### Calculated formation energy and Fermi velocity of crystals that contain vanadium

The table lists the formation energy and Fermi velocity of 6 crystals that contain vanadium, calculated with rev-vdW-DF2 in Quantum ESPRESSO 7.5. The mean atomic mass column follows directly from each formula.

| crystal | formation energy (eV/atom) | mean atomic mass (u) | mean Fermi velocity (×10⁵ m/s) |
|---|---|---|---|
| VGaSi2 (R3m) | 0.215 | 44.21 | 4.22 |
| VGe2As (R3m) | 0.095 | 67.78 | 2.76 |
| VGaSn2 (R3m) | 0.250 | 89.52 | 3.60 |
| VGeSnC (R3m) | 0.373 | 63.57 | 5.05 |
| VS2 (CdI2 type) | -1.049 | 38.35 | 3.18 |
| VGaGe2 (R3m) | 0.188 | 66.48 | 4.50 |

Fermi velocity ranges from 2.76 ×10⁵ m/s for VGe2As to 5.05 ×10⁵ m/s for VGeSnC. As a rule, a higher Fermi velocity goes with a higher formation energy, though not in every case. The tendency fails for VGaGe2 and VGaSn2. Although VGaGe2 has the higher Fermi velocity (4.50 ×10⁵ m/s against 3.60 ×10⁵ m/s), its formation energy is lower (0.188 eV/atom against 0.250 eV/atom). Going down the group gives no monotonic change in Fermi velocity: VGaSi2 4.22 ×10⁵ m/s, VGaGe2 4.50 ×10⁵ m/s, VGaSn2 3.60 ×10⁵ m/s.